**Crystals that contain phosphorus: calculated elastic constant C44 and mean nearest-neighbour distance**

The elastic constant C44 and mean nearest-neighbour distance shown below for 17 crystals that contain phosphorus were calculated with PET-OMat-S+D3(BJ), with every run done in UPET 0.3.1.

| crystal | C44 (GPa) | mean nearest-neighbour distance (Å) |
|---|---|---|
| Ti2GaNi2P (R3m) | 80.70 | 2.36 |
| AlGa2In3P6 (P3m1) | 31.06 | 2.42 |
| In2BAs2P (I-4m2) | 40.30 | 2.36 |
| Al2GaSbP2 (P3m1) | 27.74 | 2.40 |
| BaCa2AsP (P4mm) | 2.06 | 2.85 |
| AlInP2 (P-4m2) | 48.91 | 2.42 |
| Al4AsP3 (P-4m2) | 58.12 | 2.38 |
| Ga4In3P7 (R3m) | 33.17 | 2.40 |
| MgPbP2 (I-42d) | 28.83 | 2.55 |
| Ga3In2P5 (R3m) | 33.60 | 2.39 |
| Ga4Sb2AsP (P-4m2) | 44.00 | 2.50 |
| AlGaPN (P3m1) | 43.93 | 2.06 |
| GaInBP3 (P3m1) | 13.99 | 2.19 |
| AlBP2 (P-6m2) | 1.49 | 2.09 |
| Ga4Sb2AsP (I-42m) | 44.97 | 2.47 |
| Ga2AsP (P3m1) | 35.04 | 2.40 |
| Mg2PI (R-3m) | 18.71 | 2.71 |

Set against the elastic constant C44, the mean nearest-neighbour distance of these crystals shows no evident trend.